The following table gives work function and net spin moment per atom for 14 films that contain iron. The values were obtained with PBEsol, as implemented in VASP 6.6.1.

| crystal | crystal structure | film | work function (eV) | net moment per atom (μB) |
|---|---|---|---|---|
| FeCoO2(110) | P4/mmm | 8.5 Å | 4.197 | 1.743 |
| Fe2Co3(111) | – | 10 Å, Fe at the surface | 5.230 | 1.904 |
| MnFeCo(100) | I4mm | 4.2 Å | 3.988 | 2.478 |
| Fe2CoPt(110) | Pmmm | 8.5 Å | 4.966 | 1.932 |
| Fe3Ge(111) | Cu3Au type | 4.1 Å | 4.813 | 1.706 |
| AlFeCo2(110) | – | 8 Å, Al at the surface | 4.794 | 1.222 |
| FeBiI(100) | Pmn2_1 | 9.3 Å | 4.159 | 0.609 |
| Fe3Si(110) | Fm-3m | 7.9 Å | 4.900 | 1.440 |
| AlFe3Co2(110) | P4/mmm | 5.9 Å | 4.811 | 1.786 |
| FeCu(11-20) | R-3m | 7.4 Å | 4.246 | 1.288 |
| FeRh2(110) | – | 8 Å, Fe at the surface | 4.188 | 1.203 |
| FeCo2Pt(110) | Pmmm | 8.4 Å | 5.197 | 1.640 |
| Fe2SiGe(010) | Pmn2_1 | 11.0 Å | 4.815 | 0.799 |
| FeCoNiPt(110) | Pmm2 | 6.3 Å | 5.239 | 1.440 |

In this table, the work function and the net spin moment per atom show no clear relation. The mean net spin moment per atom is 1.768 μB for the 8 crystals that contain cobalt and 1.174 μB for all others.